# Crystals that contain antimony: calculated formation energy, density and mean nearest-neighbour distance

We calculated the formation energy, density and mean nearest-neighbour distance of 18 crystals that contain antimony with r2SCAN+rVV10 in VASP 6.6.1. The table gives the values. No calculation was needed for the mean atomic mass, which followed from the formula.

```
crystal            formation energy (eV/atom)  density (g/cm³)  mean atomic mass (u)  mean nearest-neighbour distance (Å)
Al2SbP (P-4m2)                        -0.3994              3.5                 51.67                                 2.47
ScPbSbBr2 (P-6m2)                     -0.5785              4.1                106.74                                 2.98
GaB5SbN5 (P3m1)                       -0.1708              4.3                 26.30                                 1.73
MnSb2F12 (P-1)                        -2.6318              4.5                 35.10                                 1.91
InGe2SbS5 (P3m1)                      -0.3969              4.5                 60.24                                 2.58
InAlSb2 (P3m1)                        -0.1913              5.0                 96.33                                 2.71
ScSbTe2S (R3m)                        -0.9268              5.5                 90.80                                 2.83
AlBiSb2 (P-4m2)                        0.1214              5.6                119.87                                 2.77
ScGeSbTe4 (Cm)                        -0.5438              5.8                107.11                                 2.88
Sb2Te2Se (R-3m)                       -0.1997              6.2                115.54                                 2.99
GeSnSb2Te5 (R3m)                      -0.1319              6.2                119.21                                 2.97
Sn2Sb2Te5 (R3m)                       -0.1825              6.2                124.33                                 3.01
Ge2SnSb2Te6 (R3m)                     -0.1063              6.3                115.74                                 2.94
SbAs (P4/mmm)                          0.2016              6.6                 98.34                                 2.84
GaBi2SbTe6 (Cm)                       -0.2023              6.9                137.50                                 2.92
Bi3SbTe4S2 (Cm)                       -0.2877              7.0                132.32                                 2.94
LiScRhSb (F-43m)                      -0.9435              7.0                 69.14                                 2.77
LiYbRhSb (F-43m)                      -0.7919              9.5                101.17                                 2.85
```

Across the table, the mean nearest-neighbour distance was generally larger for crystals whose mean atomic mass was higher. The tendency did not hold for AlBiSb2 and ScPbSbBr2. Although the mean atomic mass of AlBiSb2 was higher (119.87 u, compared with 106.74 u), its mean nearest-neighbour distance came out smaller (2.77 Å, compared with 2.98 Å). Another exception was found for GaBi2SbTe6 and Sb2Te2Se. Although the mean atomic mass of GaBi2SbTe6 was higher (137.50 u, compared with 115.54 u for Sb2Te2Se), its mean nearest-neighbour distance of 2.92 Å was smaller than the 2.99 Å of Sb2Te2Se. In this set, the mean nearest-neighbour distance was largest for Sn2Sb2Te5, with 3.01 Å, and smallest for GaB5SbN5, with 1.73 Å.